Below you will find 9 films with (10-10) faces, together with their density of states near the Fermi level and work function. These numbers were calculated using CP2K and PBE. Note for beginners: the structures were not relaxed with the same method. That step was done beforehand with LDA.

```json
[
  {"crystal": "Al2Fe4Ni3(10-10)", "crystal structure": "–", "film": "10 Å, Al at the surface", "DOS within 0.2 eV of the Fermi level (states/eV per atom)": 0.89, "work function (eV)": 4.41},
  {"crystal": "CuPtSn2(10-10)", "crystal structure": "P-3m1", "film": "3.5 Å", "DOS within 0.2 eV of the Fermi level (states/eV per atom)": 0.43, "work function (eV)": 4.35},
  {"crystal": "TaN(10-10)", "crystal structure": "P-62m", "film": "7.4 Å", "DOS within 0.2 eV of the Fermi level (states/eV per atom)": 0.37, "work function (eV)": 4.29},
  {"crystal": "Ta2NbC3(10-10)", "crystal structure": "P-3m1", "film": "10.8 Å", "DOS within 0.2 eV of the Fermi level (states/eV per atom)": 0.40, "work function (eV)": 4.28},
  {"crystal": "Mo3P2C(10-10)", "crystal structure": "–", "film": "8 Å, C at the surface", "DOS within 0.2 eV of the Fermi level (states/eV per atom)": 0.61, "work function (eV)": 4.20},
  {"crystal": "AgAuSn2(10-10)", "crystal structure": "P-3m1", "film": "7.4 Å", "DOS within 0.2 eV of the Fermi level (states/eV per atom)": 0.56, "work function (eV)": 4.16},
  {"crystal": "Nb2GaC(10-10)", "crystal structure": "P6_3/mmc", "film": "13.4 Å", "DOS within 0.2 eV of the Fermi level (states/eV per atom)": 0.52, "work function (eV)": 4.08},
  {"crystal": "WMo2(10-10)", "crystal structure": "CdI2 type", "film": "15.3 Å", "DOS within 0.2 eV of the Fermi level (states/eV per atom)": 0.62, "work function (eV)": 4.05},
  {"crystal": "Hf3CN2(10-10)", "crystal structure": "P-3m1", "film": "11.0 Å", "DOS within 0.2 eV of the Fermi level (states/eV per atom)": 0.25, "work function (eV)": 3.80}
]
```

In this table, the density of states near the Fermi level and the work function show no clear relation to each other. The mean work function is 4.09 eV for the 4 crystals that contain carbon, and 4.25 eV for those that do not.